For 12 crystals that contain indium I calculated the density and birefringence with r2SCAN in the unnamed code. The results are in the table that follows. The column with the mean atomic mass comes from the formula alone.

```
crystal     structure  density (g/cm³)  mean atomic mass (u)  birefringence, extraordinary less ordinary index
CsInS2         I4/mcm             4.22                  78.0                                             0.273
In2O3            Ia-3             7.04                  55.5                                             0.000
KInS2          I4/mcm             3.53                  54.5                                             0.292
GaIn3O6            R3             7.12                  51.0                                            -0.052
Al3In2AsP4        R3m             3.68                  50.9                                             0.036
ScInN2           R-3m             6.50                  46.9                                            -0.072
InPS4             I-4             3.04                  45.7                                             0.058
InF3             R-3c             4.82                  43.0                                             0.016
ScInF6            R-3             3.71                  34.2                                             0.011
Al3InN4         P-43m             4.52                  31.5                                             0.000
Al5InN6          P31m             4.15                  27.8                                             0.047
Al11InO17    P6_3/mmc             3.66                  23.6                                             0.017
```

Crystals with a higher density tend to have a lower birefringence, though not in every case. An example against the trend: CsInS2 has a higher density than Al11InO17, 4.22 g/cm³ compared with 3.66 g/cm³, and still a higher birefringence, 0.273 compared with 0.017. Of all entries, KInS2 shows the highest birefringence (0.292), while ScInN2 shows the lowest birefringence (-0.072). Averaged over the 3 crystals that contain sulfur, the birefringence is 0.208, against 0.000 for the rest.